**Computed elastic constant C12, elastic constant C11, shear modulus and Poisson's ratio across crystals of space group F-43m**

Here we compare elastic constant C12, elastic constant C11, shear modulus and Poisson's ratio for 11 crystals of space group F-43m. The values come from calculations with PET-MAD-S 1.6, run in UPET.

```
crystal    C12 (GPa)  C11 (GPa)  shear modulus (GPa)  Poisson's ratio
CaLiIn2        36.34      39.59                    5            0.440
CsNaGeCl6       9.49      36.06                    9            0.284
MoTeS          47.64      59.55                   12            0.393
LiAlPtSn       98.02     101.44                   12            0.442
LiCdPdSn       68.53      90.17                   29            0.332
LuYZnOs        79.54     131.38                   36            0.336
Li2AuGe        59.69      86.72                   37            0.272
LuYCuOs        84.50     145.64                   37            0.341
Li2AlRu        75.64     111.18                   38            0.308
Li2AlRh        69.18     109.28                   39            0.298
HfTaAl4        61.92     281.08                  108            0.185
```

Elastic constant C12 spans from 9.49 GPa for CsNaGeCl6 to 98.02 GPa for LiAlPtSn. So LiAlPtSn has the highest elastic constant C12 and CsNaGeCl6 the lowest elastic constant C12. In most cases, the elastic constant C12 is higher when the elastic constant C11 is higher. This is a tendency, not a law. HfTaAl4 goes against this. Its elastic constant C11 is higher than that of LiAlPtSn, 281.08 GPa against 101.44 GPa. Yet its elastic constant C12 is lower: 61.92 GPa against 98.02 GPa. Of the crystals listed, 4 contain aluminium. On average their elastic constant C12 is 76.19 GPa, against 55.10 GPa for the rest.